### Results for crystals that contain hafnium: minimum direct gaps

For 11 crystals that contain hafnium, the minimum direct gaps were calculated with HSE06, using VASP. The results are given in the table below. The structures used here come from an earlier relaxation with r2SCAN. The mean atomic mass is taken from the formula of each crystal and was not calculated.

\begin{tabular}{lrrr}
\hline
crystal & structure & minimum direct gap (eV) & mean atomic mass (u) \\
\hline
Mg4HfTiO8 & P222\_1 & 5.377 & 32.25 \\
Zr3HfO8 & Pmm2 & 5.907 & 48.35 \\
CaHfO3 & cubic perovskite & 5.720 & 53.31 \\
KScHf2O6 & Amm2 & 5.506 & 53.70 \\
Zr2HfTiS8 & C2/m & 0.866 & 55.44 \\
ZrHfO4 & P4/nbm & 5.536 & 55.62 \\
Y2Hf2O7 & Fd-3m & 4.955 & 58.80 \\
HfSnO4 & P2\_1/c & 4.383 & 60.20 \\
NaLaHf2O6 & Fm-3m & 4.627 & 61.49 \\
La2HfS2N2 & P-6m2 & 0.924 & 78.35 \\
HfPbO3 & R3m & 4.094 & 86.74 \\
\hline
\end{tabular}

In most cases, a larger minimum direct gap goes together with a lower mean atomic mass. One exception: NaLaHf2O6 has a larger minimum direct gap than Zr2HfTiS8 (4.627 eV against 0.866 eV), while the mean atomic mass of NaLaHf2O6 is higher (61.49 u against 55.44 u). The minimum direct gap ranges from 0.866 eV for Zr2HfTiS8 to 5.907 eV for Zr3HfO8.